Tabulated are calculated density, effective electron mass and minimum direct gap (PBEsol, SIESTA) for 13 crystals that contain hafnium.

| crystal | structure | density (g/cm³) | electron mass (mₑ) | minimum direct gap (eV) |
|---|---|---|---|---|
| HfO2 | Pnma | 11.9 | 0.87 | 3.272 |
| Zr4HfO10 | R-3m | 7.2 | 0.80 | 3.654 |
| HfSi3O8 | Cmmm | 6.0 | 0.75 | 3.125 |
| Hf3Si3N8 | Pm | 6.5 | 0.65 | 2.160 |
| Hf2TiSnO8 | Immm | 7.6 | 0.64 | 1.669 |
| HfSi2GeO8 | P2/m | 6.4 | 0.57 | 1.809 |
| BaSrHf2O6 | Amm2 | 8.1 | 0.56 | 2.957 |
| Sr2ZrHfO6 | P4mm | 6.4 | 0.55 | 3.671 |
| Zr2HfSiO8 | Pmmm | 6.2 | 0.53 | 1.536 |
| BaHfAl2O6 | P4/mmm | 7.4 | 0.51 | 2.483 |
| CsCaHfNbO6 | F-43m | 6.6 | 0.49 | 2.339 |
| SrHfO3 | cubic perovskite | 7.6 | 0.46 | 3.931 |
| Sr2HfSnO6 | I4/m | 7.0 | 0.38 | 4.091 |

HfO2 has the largest effective electron mass (0.87 mₑ), Sr2HfSnO6 the smallest (0.38 mₑ). Here the effective electron mass does not follow the minimum direct gap in any evident way. Crystals that contain strontium (4 in total) average 0.49 mₑ in effective electron mass, the others 0.65 mₑ. Zr4HfO10 and Sr2ZrHfO6 match closely in minimum direct gap, at 3.654 eV and 3.671 eV, yet their effective electron masses are 0.80 mₑ and 0.55 mₑ.